Calculated change in volume per atom and distance to the site's neighbours for point defects in crystals that contain silicon

Listed below are the change in volume per atom and distance to the site's neighbours of 7 point defects in crystals that contain silicon, as calculated with GFN1-xTB in tblite.

```
crystal	crystal structure	defect	change in volume (%)	mean distance to neighbours (Å)
Si4Ge3Sn	Pm	8.33% Bi	1.52	2.6923
SiGe2Sn	R3m	14.3% Bi	1.35	2.6799
Co3RhSi4	R3	Ir-doped, +1.6% biaxial strain in the (0001) plane, cell of 32 atoms	0.24	2.6622
Si3Ge3Sn2	P3m1	16.7% Al	0.06	2.5238
Si4GeSn	P3m1	As-doped, cell of 24 atoms	-0.43	2.5001
SiGe7	Amm2	B-doped, cell of 32 atoms	-3.12	2.2275
Si7Sn	P-43m	C-doped, cell of 32 atoms	-3.85	2.0951
```

If you rank the crystals by distance to the site's neighbours and then by change in volume per atom, you get the same list both times. Looking at the change in volume per atom column, the values range from −3.85 % for C-doped Si7Sn up to 1.52 % for Si4Ge3Sn with 8.33% Bi.